The following table gives calculated values of volume per atom and Fermi velocity for 10 crystals of space group F-43m. All calculations used PBEsol and were run in Quantum ESPRESSO.

| crystal | volume per atom (Å³) | mean Fermi velocity (×10⁵ m/s) |
|---|---|---|
| InCoNiCu | 12.8 | 2.1 |
| HfTaZnRe | 16.5 | 3.0 |
| MnAlCoSi | 10.9 | 3.2 |
| ScAlCdAg | 18.3 | 6.4 |
| GaInAgPt | 17.2 | 7.8 |
| Li2PtSb | 15.4 | 8.4 |
| MgAgAuSn | 18.9 | 8.9 |
| AgPd2Sn | 16.4 | 9.4 |
| Li2CuSn | 15.0 | 10.1 |
| ZnGaAgPt | 15.1 | 10.2 |

The largest volume per atom in the table belongs to MgAgAuSn, with 18.9 Å³. The smallest belongs to MnAlCoSi, with 10.9 Å³. No clear trend connects the volume per atom with the Fermi velocity for these crystals.

The 5 crystals that contain silver have a mean volume per atom of 17.2 Å³. The others have a mean of 14.1 Å³. The volume per atom hardly separates HfTaZnRe (16.5 Å³) from AgPd2Sn (16.4 Å³). The Fermi velocity does: 3.0 ×10⁵ m/s against 9.4 ×10⁵ m/s.